Collected here are the mean nearest-neighbour distance, band gap and work function of 8 films that contain gallium, as obtained from PBEsol calculations in VASP.

<table>
<tr><th>crystal</th><th>crystal structure</th><th>film</th><th>mean nearest-neighbour distance (Å)</th><th>band gap (eV)</th><th>work function (eV)</th></tr>
<tr><td>Y2Ga3Sn3(111)</td><td>–</td><td>11 Å, Ga at the surface</td><td>2.99</td><td>0.000</td><td>3.780</td></tr>
<tr><td>Ta4GaSe8(001)</td><td>F-43m</td><td>15.5 Å</td><td>2.48</td><td>0.000</td><td>4.629</td></tr>
<tr><td>ScNbGa2(110)</td><td>–</td><td>8 Å, Nb at the surface</td><td>2.81</td><td>0.000</td><td>3.825</td></tr>
<tr><td>Ti2Ga3Ge3(100)</td><td>–</td><td>8 Å, Ge at the surface</td><td>2.65</td><td>0.000</td><td>4.307</td></tr>
<tr><td>BaLiGaP2(100)</td><td>I-4m2</td><td>6.0 Å</td><td>2.54</td><td>0.000</td><td>3.827</td></tr>
<tr><td>Ga2AsP(001)</td><td>C2/m</td><td>20.0 Å</td><td>2.37</td><td>0.000</td><td>4.522</td></tr>
<tr><td>GaBi(110)</td><td>–</td><td>13 Å, Bi at the surface</td><td>2.73</td><td>0.000</td><td>4.123</td></tr>
<tr><td>Ga2RhRu(110)</td><td>Heusler</td><td>6.3 Å</td><td>2.55</td><td>0.000</td><td>4.823</td></tr>
</table>

Where the mean nearest-neighbour distance is larger, the work function is mostly smaller. Ti2Ga3Ge3(100) and BaLiGaP2(100) run against this tendency: the mean nearest-neighbour distance of Ti2Ga3Ge3(100) is larger (2.65 Å against 2.54 Å), yet its work function is larger (4.307 eV against 3.827 eV).